Calculated minimum optical phonon frequency, formation energy and mean nearest-neighbour distance for crystals that contain copper

Here we look at 12 crystals that contain copper. The table shows their minimum optical phonon frequency, formation energy and mean nearest-neighbour distance. We calculated these values with MACE-MPA-0, using MACE.

```
crystal             min. optical phonon at Γ (cm⁻¹)  formation energy (eV/atom)  mean nearest-neighbour distance (Å)
Ba2ScCu3O7 (Pmmm)                                43                       −1.89                               2.0627
AlCuSn2O6 (R3)                                   64                       −1.78                               1.9959
La2TiCuS6 (Fm-3m)                              −155                       −1.26                               2.5468
CuBiO2 (P3m1)                                   −97                       −0.75                               2.3207
Al4Ni2CuIr (Pmm2)                                55                       −0.62                               2.4993
InCu3O2 (R-3m)                                   38                       −0.53                               1.9442
NaAlCuS3 (Imm2)                                −245                       −0.50                               2.3199
AlCuTe2 (R3m)                                    40                       −0.31                               2.5958
Al2Co2CuIr (P-4m2)                              −39                        0.05                               2.4456
InCuAg (P3m1)                                    48                        0.09                               2.7369
Cu6PbSb (P4/mmm)                                 39                        0.17                               2.7509
Co2Cu2Ag (C2/m)                                 118                        0.27                               2.5136
```

Let us start with the minimum optical phonon frequency. Co2Cu2Ag has the highest minimum optical phonon frequency in the table, at 118 cm⁻¹. NaAlCuS3 has the lowest, at −245 cm⁻¹. Sorting the crystals by minimum optical phonon frequency does not sort them by formation energy. No clear link between the two appears here.

A phonon frequency can come out imaginary. In this table such a frequency is shown with a minus sign. So a negative entry means that this form of the structure is not stable.